### Values of minimum direct gaps calculated for crystals of space group C2

Calculations with r2SCAN, carried out in VASP 6.6.1, provided the minimum direct gaps of the 17 crystals of space group C2 given in the table. Prior to these calculations, all structures had been relaxed with PBE. The mean atomic mass is given for reference and is derived from the chemical formula alone.

```
crystal	minimum direct gap (eV)	mean atomic mass (u)
SiO2	6.400	20.03
ZrSi2O6	5.924	27.04
HfSi2O6	5.835	36.74
LaB3O6	5.529	26.73
YScSi2O7	5.398	27.46
TiSi3O8	4.891	21.68
TiSi2O6	4.636	22.23
HfCdSi2O7	4.306	41.73
HfSi2SnO8	4.002	40.11
Ti3GeO8	3.926	28.69
Si3SnS8	2.663	38.29
TiWBi2O8	2.462	64.80
Cu4SiCO6	1.708	32.52
BiSbSe3	1.252	113.53
Ag6TeSBr2	0.808	96.67
BiSbTe3	0.740	142.71
LaTa2AlSe8	0.724	96.63
```

The minimum direct gap ranges from 0.724 eV for LaTa2AlSe8 to 6.400 eV for SiO2. The minimum direct gaps and mean atomic masses in the table are broadly anticorrelated: crystals with a larger minimum direct gap mostly show a lower mean atomic mass. This trend is not followed by HfSi2O6 and TiSi2O6. For HfSi2O6, the minimum direct gap is 5.835 eV and the mean atomic mass is 36.74 u, while for TiSi2O6 they are 4.636 eV and 22.23 u. Thus the minimum direct gap of HfSi2O6 is larger, but its mean atomic mass is higher.